**Crystals that contain titanium: computed Poisson's ratio, density, transverse speed of sound and Young's modulus**

I calculated the Poisson's ratio, density, transverse speed of sound and Young's modulus of 10 crystals that contain titanium with PET-OMAD-S in UPET 0.3.1. The results are in the table.

| crystal | Poisson's ratio | density (g/cm³) | transverse speed of sound (km/s) | Young's modulus (GPa) |
|---|---|---|---|---|
| ZrTi (P4/mmm) | 0.401 | 6.0 | 1.772 | 52.64 |
| TiAlN2 (I-42d) | 0.325 | 3.8 | 4.506 | 204.38 |
| TiAlN2 (P-4m2) | 0.320 | 3.8 | 4.586 | 210.65 |
| Zr2TiTaSi8 (Amm2) | 0.227 | 5.8 | 3.988 | 225.26 |
| Ti3Ta3Si2B (P-62m) | 0.266 | 9.4 | 3.177 | 240.08 |
| TiMoN (I-4m2) | 0.295 | 7.5 | 3.733 | 270.21 |
| TiAl3C3 (P6_3/mmc) | 0.212 | 3.6 | 5.882 | 301.46 |
| ZrHf3TiN5 (Imm2) | 0.254 | 11.2 | 3.599 | 362.44 |
| Hf3Ti5N8 (Pmmm) | 0.252 | 9.0 | 4.141 | 387.71 |
| Hf2TiC3 (I4/mmm) | 0.211 | 10.6 | 3.958 | 400.93 |

The density is highest for ZrHf3TiN5 (11.2 g/cm³) and lowest for TiAl3C3 (3.6 g/cm³). There is a tendency for the density to be lower in crystals whose transverse speed of sound is higher. Hf2TiC3 and ZrTi go against this. The transverse speed of sound of Hf2TiC3 is higher (3.958 km/s against 1.772 km/s), but its density is higher (10.6 g/cm³ against 6.0 g/cm³). The transverse speed of sound of Zr2TiTaSi8 is 3.988 km/s, that of Hf2TiC3 3.958 km/s, almost equal. Their densities differ clearly, 5.8 g/cm³ against 10.6 g/cm³.